We calculated density and volume per atom for 11 crystals that contain magnesium with PBE, using VASP, and put the results in the table below. Just to be clear, the mean atomic mass comes from the formula, not from the calculations.

| crystal | structure | density (g/cm³) | mean atomic mass (u) | volume per atom (Å³) |
|---|---|---|---|---|
| MgBe2SeS2 | P-6m2 | 3.2 | 30.90 | 16.0 |
| Mg3CdSe4 | P-6m2 | 3.8 | 62.65 | 27.1 |
| Mg2Cd3Te | P6mm | 5.4 | 85.57 | 26.1 |
| MgSe | Cm | 3.2 | 51.64 | 26.9 |
| Mg2CdS3 | Cmc2_1 | 3.0 | 42.87 | 24.1 |
| Mg3Cd2S5 | P1 | 4.0 | 45.80 | 19.2 |
| Mg2TiN2 | P6_3/mmc | 3.0 | 24.90 | 13.8 |
| Mg5Te3 | Pmmm | 4.2 | 63.04 | 25.2 |
| MgGeSb2 | R3m | 4.3 | 85.11 | 32.9 |
| Mg3Mn | Cu3Au type | 3.0 | 31.96 | 17.8 |
| Mg5O | P-62m | 1.8 | 22.92 | 21.3 |

Roughly speaking, crystals with a higher mean atomic mass tend to have a higher density too. Mg2CdS3 and MgBe2SeS2 don't follow the trend. The mean atomic mass of Mg2CdS3 is 42.87 u, that of MgBe2SeS2 30.90 u, yet Mg2CdS3 has the lower density: 3.0 g/cm³ against 3.2 g/cm³. For Mg2CdS3, the heavier atoms would point to a higher density, but they are spread out more, 24.1 Å³ per atom versus 16.0 Å³ for MgBe2SeS2. With density being mean atomic mass over volume per atom, that makes Mg2CdS3 the less dense one. The range of density runs from 1.8 g/cm³ for Mg5O up to 5.4 g/cm³ for Mg2Cd3Te. One thing to remember about PBE: it tends to overestimate volumes slightly, which pushes densities slightly down.